This memo covers 10 crystals of two elements. For each, basal-plane Drude plasma energy and volume per atom were calculated with r2SCAN+rVV10, using the unnamed plane-wave code.

```
crystal	structure	basal-plane Drude plasma energy (eV)	volume per atom (Å³)
InNi3	I4/mmm	3.922	12.45
CoW	P4/mmm	7.121	12.75
CuW	P4/mmm	7.512	13.57
RhW	P4/mmm	7.500	14.51
IrW	P4/mmm	7.709	14.77
AgPd	P4/nmm	6.554	15.72
InAg3	I4/mmm	8.789	17.97
CuSn2	fluorite	9.134	21.78
AuSn2	R-3m	7.913	24.63
AgSn2	R-3m	8.476	24.94
```

Crystals with a higher basal-plane Drude plasma energy mostly have a larger volume per atom as well. CuW and AgPd go against this. CuW has the higher basal-plane Drude plasma energy (7.512 eV against 6.554 eV), yet its volume per atom is smaller: 13.57 Å³ against 15.72 Å³. InAg3 and AuSn2 are another exception. InAg3 has the higher basal-plane Drude plasma energy (8.789 eV against 7.913 eV), but its volume per atom is smaller (17.97 Å³ against 24.63 Å³). Grouped by whether they contain tin: mean basal-plane Drude plasma energy is 8.508 eV for the 3 that do and 7.015 eV for those that do not. CuSn2 has the highest basal-plane Drude plasma energy in the table, at 9.134 eV. InNi3 has the lowest, at 3.922 eV. The basal-plane Drude plasma energy increases step by step down the group: CoW 7.121 eV, RhW 7.500 eV, IrW 7.709 eV.